**Distance to the site's neighbours and change in volume per atom: point defects in crystals that contain tin**

We calculated the distance to the site's neighbours and change in volume per atom of 12 point defects in crystals that contain tin with LDA, using SIESTA. The table collects the results.

```
crystal    crystal structure                                              defect  mean distance to neighbours (Å)  change in volume (%)
PtSnS4                  P2/m  12.5% As, −2.25% biaxial strain in the (001) plane                            2.636                   1.5
Si5Ge4Sn3               P3m1                                            11.1% Ga                            2.430                  -1.5
BaSnO3      cubic perovskite                                             16.7% S                            2.462                  13.0
SnO                   P4/nmm     25% Ga, +2.4% biaxial strain in the (001) plane                            2.075                  -2.9
Sn2TeSe                 R-3m                          As-doped, cell of 28 atoms                            2.895                  -0.5
Ge7Sn3                    Cm                                            11.1% Sb                            2.738                   0.9
SiSn                    Imm2   6.67% Bi, −1.2% biaxial strain in the (001) plane                            2.795                   0.8
CuAg5Sn2              P2_1/m                                            12.5% Bi                            2.964                   1.2
ZnSnSb2                I-42d                                              25% Al                            2.658                  -2.9
YSn3              Cu3Au type                                            12.5% Hf                            3.201                  -0.9
Au5Sn                    R32                                              20% Ga                            3.008                   2.0
Si6SnC                 P-42m                                            8.33% In                            2.517                   3.4
```

Sorting by change in volume per atom does not bring the distance to the site's neighbours into any clear order.